Computed values for films that contain mercury: mean nearest-neighbour distance and band gap

Calculations with r2SCAN in the unnamed plane-wave code gave the mean nearest-neighbour distance and band gap of 8 films that contain mercury. The table below shows the results.

```
crystal             crystal structure                    film  mean nearest-neighbour distance (Å)  band gap (eV)
Y4InAgHg2(11-20)                 R-3m                  10.3 Å                                3.118            0.0
Au9HgSn2(100)                      C2                   8.7 Å                                2.721            0.0
Ga10Hg5Te4Se6(010)                  –  9 Å, Te at the surface                                2.611            0.8
ZnHgPd2(101)                        –  9 Å, Hg at the surface                                2.609            0.0
ZnHgTeSe(11-20)                  P3m1                   8.5 Å                                2.541            1.5
Ag2HgGeSe4(100)                 I-42m                  11.8 Å                                2.446            1.0
ZnCd2Hg2S5(010)                    Cm                   8.1 Å                                2.409            1.7
HgSO4(100)                     Pmn2_1                   6.6 Å                                1.607            2.1
```

The band gap and the mean nearest-neighbour distance tend to move in opposite directions. A larger band gap usually goes with a smaller mean nearest-neighbour distance. Ga10Hg5Te4Se6(010) goes against this tendency when set beside ZnHgPd2(101). Its band gap is larger (0.8 eV against 0.0 eV). Its mean nearest-neighbour distance is larger (2.611 Å against 2.609 Å).